Crystals that contain nickel compared by density and mean nearest-neighbour distance

Calculations with PBE, run in VASP, supplied the density and mean nearest-neighbour distance of the 9 crystals that contain nickel collected in the table below. Unlike the other columns, the mean atomic mass needs no calculation of this kind, since it comes straight from the formula.

| crystal | structure | density (g/cm³) | mean nearest-neighbour distance (Å) | mean atomic mass (u) |
|---|---|---|---|---|
| Ni3HgO4 | Pm-3n | 8.6 | 2.017 | 55 |
| Cd2Fe3Ni3C2 | P4mm | 8.4 | 2.089 | 59 |
| Zn2Ni3Pd3N2 | P4mm | 8.7 | 2.092 | 65 |
| Ba2NiWO6 | Fm-3m | 7.6 | 2.151 | 61 |
| FeNiSiGe | P2_1 | 7.5 | 2.344 | 54 |
| Zn3Ni2Si | Fd-3m | 7.3 | 2.420 | 57 |
| Al4Co2NiPt | P4/mmm | 8.0 | 2.509 | 60 |
| VFeNi3Pt3 | P-4m2 | 13.7 | 2.615 | 109 |
| Ti2TaAl11Ni2 | P4mm | 4.8 | 2.701 | 43 |

There is a general trend linking the two properties. Crystals whose mean atomic mass is higher mostly have a density that is higher too. The comparison between Ba2NiWO6 and Ni3HgO4 breaks the pattern. The mean atomic mass is 61 u for Ba2NiWO6 and 55 u for Ni3HgO4, but the density of Ba2NiWO6, 7.6 g/cm³, is lower than the 8.6 g/cm³ found for Ni3HgO4.

Why is Ba2NiWO6 less dense than Ni3HgO4 when its atoms are heavier? Because they are packed less tightly, at 13.450 Å³ per atom against 10.671 Å³, and the extra space outweighs the extra mass. The density spans a range from 4.8 g/cm³ for Ti2TaAl11Ni2 up to 13.7 g/cm³ for VFeNi3Pt3.

The calculations leave aside whether these crystals can all be synthesised, and indeed some of them are known only on paper.